## Selected indium-doped crystals: calculated distance to the site's neighbours, change in volume per atom and substitution energy

This table contains calculated distance to the site's neighbours, change in volume per atom and substitution energy for 9 indium-doped crystals. Method: PBE. Code: unnamed code.

```
crystal     crystal structure                      defect  mean distance to neighbours (Å)  change in volume (%)  substitution energy (eV)
MgZn3Cd2O6                 Cm  In-doped, cell of 36 atoms                            2.093                  0.35                    -0.705
Ag3Au3Sn2                Amm2  In-doped, cell of 32 atoms                            3.076                  1.50                     0.231
CdSnPb4Te6              P-3m1  In-doped, cell of 36 atoms                            3.200                 -0.67                     0.387
Zn2SiGeAs4                I-4  In-doped, cell of 32 atoms                            2.620                  1.98                     0.492
AlGa3P4                  Amm2  In-doped, cell of 32 atoms                            2.530                  1.50                     0.543
Zn2SiSnO6                  R3  In-doped, cell of 40 atoms                            2.132                  3.33                     1.322
Si4GeSnC4                  Cm  In-doped, cell of 30 atoms                            2.205                  3.16                     1.362
Ge2SiN4                    Pm  In-doped, cell of 42 atoms                            2.063                  2.28                     2.730
MgZn2O3                  P3m1  In-doped, cell of 36 atoms                            2.113                  2.54                     3.463
```

A higher substitution energy mostly goes with a larger change in volume per atom in these crystals. The trend does not hold for In-doped Ge2SiN4 relative to In-doped Zn2SiSnO6: substitution energy 2.730 eV against 1.322 eV, change in volume per atom 2.28 % against 3.33 %. The crystal with the higher substitution energy thus has the smaller change in volume per atom. Energies are for neutral defects. Atoms removed or added are exchanged with the pure elements.